## Films with (11-20) faces that contain germanium: surface energy, density of states near the Fermi level and mean nearest-neighbour distance

Below are calculated surface energy, density of states near the Fermi level and mean nearest-neighbour distance for 7 films with (11-20) faces that contain germanium. Method: LDA, program: GPAW 26.7.0.

```
crystal          crystal structure   film  surface energy (J/m²)  DOS within 0.2 eV of the Fermi level (states/eV per atom)  mean nearest-neighbour distance (Å)
Ge3C(11-20)                    R3m  7.1 Å                  0.836                                                      0.257                                2.071
Si2Ge5C(11-20)                P3m1  5.6 Å                  0.908                                                      0.304                                2.206
SrLaGe4(11-20)              P6/mmm  6.6 Å                  0.715                                                      0.495                                2.753
Co2NiGe2(11-20)               P3m1  7.7 Å                  1.865                                                      1.066                                2.314
LuAuGe(11-20)               P6_3mc  6.5 Å                  1.597                                                      0.570                                2.714
Si2GeC(11-20)                 P3m1  5.1 Å                  0.817                                                      0.264                                2.045
Si3Ge2C(11-20)                P3m1  5.4 Å                  0.909                                                      0.412                                2.138
```

Crystals with a larger mean nearest-neighbour distance mostly have a higher density of states near the Fermi level as well, though not in every case. This does not hold for SrLaGe4(11-20) and Co2NiGe2(11-20), though: the mean nearest-neighbour distance of SrLaGe4(11-20) is larger (2.753 Å compared with 2.314 Å), yet its density of states near the Fermi level is lower than that of Co2NiGe2(11-20) (0.495 states/eV per atom compared with 1.066 states/eV per atom). The largest mean nearest-neighbour distance belongs to SrLaGe4(11-20) (2.753 Å), the smallest to Si2GeC(11-20) (2.045 Å).